Below are the lattice parameter a and minimum optical phonon frequency of 9 crystals with the wurtzite structure. All values were calculated with r2SCAN in VASP.

```
crystal  a (Å)  min. optical phonon at Γ (cm⁻¹)
BeO      2.694                           339.01
AgH      3.189                            51.67
MgO      3.285                           197.48
MnO      3.426                            88.14
CuCl     3.762                            43.48
MgS      4.024                            93.12
MgTe     4.573                            41.85
AgI      4.646                            17.99
InBi     4.767                            20.73
```

- At the top of the range in lattice parameter a stood InBi with 4.767 Å, and at the bottom BeO with 2.694 Å.
- On the whole, the lattice parameter a fell as the minimum optical phonon frequency rose, though not in every case.
- One exception was MgS: its minimum optical phonon frequency was higher than that of AgH (93.12 cm⁻¹ against 51.67 cm⁻¹), yet its lattice parameter a was larger (4.024 Å against 3.189 Å).
- Across the table, the 3 crystals that contain oxygen had a mean lattice parameter a of 3.135 Å, and the others one of 4.160 Å.